The table lists 19 films that contain magnesium together with their minimum direct gap, ionisation energy and surface energy, calculated with PBE in VASP.

| crystal | crystal structure | film | minimum direct gap (eV) | ionisation energy (eV) | surface energy (J/m²) |
|---|---|---|---|---|---|
| MgZnO2(010) | Cm | 8.3 Å | 2.1 | 5.725 | 1.1 |
| Mg4TeSe3(11-20) | R3m | 8.7 Å | 2.3 | 5.815 | 0.4 |
| SrMg2Bi2(11-20) | P-3m1 | 7.3 Å | 0.5 | 4.133 | 0.5 |
| MgTe(10-10) | NiAs type | 18.3 Å | 1.4 | 5.640 | 0.4 |
| MgC2(001) | I4/mmm | 14.1 Å | 2.4 | 6.762 | 1.0 |
| MgWO4(010) | P2/c | 11.5 Å | 3.5 | 7.000 | 0.5 |
| MgCdS2(11-20) | R-3m | 11.4 Å | 0.9 | 5.193 | 0.7 |
| Mg2CdHgTe4(010) | Cm | 4.7 Å | 2.1 | 5.590 | 0.2 |
| MgTa2O6(100) | P4_2/mnm | 9.5 Å | 3.2 | 8.049 | 1.0 |
| MgZn2SeS2(100) | I-4m2 | 8.0 Å | 2.3 | 5.987 | 0.4 |
| Mg2Ti3O8(100) | C2/m | 4.9 Å | 2.8 | 5.369 | 0.8 |
| CaMgGe(110) | half-Heusler | 9.6 Å | 0.7 | 3.619 | 0.7 |
| KMgAs(100) | P4/nmm | 4.6 Å | 1.1 | 2.719 | 0.4 |
| MgZn2Te3(11-20) | P3m1 | 4.4 Å | 2.5 | 5.590 | 0.2 |
| Mg4PBr5(10-10) | P-62m | 20.4 Å | 2.2 | 5.532 | 0.1 |
| MgO(110) | rock salt | 18.0 Å | 2.1 | 4.658 | 2.2 |
| MgSe(110) | rock salt | 7.8 Å | 1.3 | 5.140 | 0.6 |
| Mg2ZnCdS4(11-20) | P3m1 | 6.0 Å | 2.7 | 6.171 | 0.5 |
| MgHg2Te2Se(100) | I-4m2 | 9.2 Å | 0.9 | 5.326 | 0.2 |

The ionisation energy ranges from 2.719 eV for KMgAs(100) to 8.049 eV for MgTa2O6(100). A higher ionisation energy goes, as a rule, with a larger minimum direct gap.

Of MgZnO2(010) and Mg2Ti3O8(100), it is MgZnO2(010) that has the higher ionisation energy (5.725 eV, against 5.369 eV for Mg2Ti3O8(100)). Its minimum direct gap, however, is smaller: 2.1 eV against 2.8 eV. The ionisation energy hardly distinguishes Mg2Ti3O8(100) from MgHg2Te2Se(100) (5.369 eV against 5.326 eV). The minimum direct gap, however, is 2.8 eV for Mg2Ti3O8(100) and 0.9 eV for MgHg2Te2Se(100).